# Table of band gaps for crystals that contain tellurium

For 13 crystals that contain tellurium I calculated the band gaps with MS2, running the calculations in GPAW. The table lists the results. Before these calculations, the crystal structures were relaxed with PBEsol. The column with the mean atomic mass comes from the formulas, not from the calculations.

```
crystal	structure	band gap (eV)	mean atomic mass (u)
Al2CdTe2Se2	C2	2.0	82.8
LiGaTe2	I-42d	2.0	83.0
ZnTe	P6_3mc	1.6	96.5
TaAg3Te2Se2	Cmm2	1.3	114.7
Cs2TeSe4	C2/m	1.2	101.3
TaNbCu6Te8	P-42m	1.0	104.7
ZnCdTe2	P3m1	1.0	108.2
Zn4Te3S	Cm	0.9	84.5
TaAu3Te2Se2	Cmm2	0.8	148.1
MgZnHg2Te4	Pmm2	0.6	125.2
GeTeO4	Cmmm	0.5	44.0
NaLiGa2Te4	P-42_1m	0.0	85.0
In2TeS	R-3m	0.0	97.3
```

In this table I see no clear relation between the mean atomic mass and the band gap. The mean atomic mass hardly differs between Zn4Te3S and NaLiGa2Te4, at 84.5 u and 85.0 u, yet the band gap is 0.9 eV for Zn4Te3S and 0.0 eV for NaLiGa2Te4.